**Maximum gap near the Fermi level and maximum atomic spin moment for a set of point defects in crystals that contain oxygen**

The table below lists the maximum gap near the Fermi level and maximum atomic spin moment of 13 point defects in crystals that contain oxygen, all calculated at the LDA level with SIESTA. Structural relaxation had been carried out in advance with PBEsol.

```
crystal	crystal structure	defect	max. gap near the Fermi level (eV)	max. spin moment of an atom (μB)
Cs2NiO2	I4/mmm	Li-doped, cell of 25 atoms	0.742	1.09
PbSO3	P2_1/m	Ga-doped, cell of 30 atoms	1.756	0.53
BaZrO3	cubic perovskite	8.33% P	1.923	0.53
Al3NO3	R-3m	C-doped, cell of 28 atoms	2.219	0.54
SnSiO4	I-4	Sb-doped, cell of 30 atoms	2.224	0.16
GeO2	P3_121	In-doped, cell of 27 atoms	2.785	0.26
Na2GeO3	Cmc2_1	Ga-doped, cell of 36 atoms	2.826	0.36
ZrO2	Ccce	Bi-doped, +2% biaxial strain in the (110) plane, cell of 24 atoms	2.969	0.16
Zr3HfO8	P-42m	Zr vacancy (site 1 of 2), cell of 23 atoms	3.070	0.65
CaSO4	Cmcm	S vacancy, cell of 35 atoms	3.130	1.43
LiNbO3	R3c	Li vacancy, cell of 39 atoms	3.133	0.11
CO2	Ima2	4.17% P	3.140	0.73
SiO2	C2	5% Sb	3.541	0.37
```

Within this table, the maximum gap near the Fermi level and the maximum atomic spin moment show no clear relation to one another.